Here are the work function, net spin moment per atom and density of states near the Fermi level I got for 9 films with (100) faces. All values were calculated in VASP with r2SCAN. The structures were not relaxed in these runs, as that had already been done with PBEsol.

| crystal | crystal structure | film | work function (eV) | net moment per atom (μB) | DOS within 0.2 eV of the Fermi level (states/eV per atom) |
|---|---|---|---|---|---|
| VO2(100) | P4_2/mnm | 4.5 Å | 5.7 | 0.333 | 0.334 |
| CoCu2(100) | I4/mmm | 3.7 Å | 4.4 | 0.658 | 0.439 |
| MnFe6(100) | C2/m | 4.4 Å | 4.2 | 2.760 | 0.970 |
| Co3Pd(100) | Imm2 | 7.7 Å | 4.4 | 1.495 | 0.733 |
| Fe5Ni2(100) | C2/m | 12.2 Å | 4.6 | 2.176 | 0.800 |
| MnGaNi2(100) | I4/mmm | 5.6 Å | 4.4 | 1.148 | 0.589 |
| VRh2Sn(100) | I4/mmm | 6.0 Å | 4.4 | 0.451 | 0.853 |
| FeCo8(100) | I4/mmm | 3.7 Å | 4.3 | 2.012 | 0.986 |
| CoCu(100) | C2/m | 8.1 Å | 4.8 | 0.884 | 0.571 |

In terms of net spin moment per atom, MnFe6(100) was at the top with 2.760 μB and VO2(100) at the bottom with 0.333 μB. There was a general tendency for a larger net spin moment per atom to go with a higher density of states near the Fermi level. This did not hold for MnGaNi2(100) compared with VRh2Sn(100). With a larger net spin moment per atom of 1.148 μB against 0.451 μB, MnGaNi2(100) still had a lower density of states near the Fermi level, 0.589 states/eV per atom against 0.853 states/eV per atom. Taking only the 3 crystals that contain iron, I got a mean net spin moment per atom of 2.316 μB. The others gave a mean of 0.828 μB.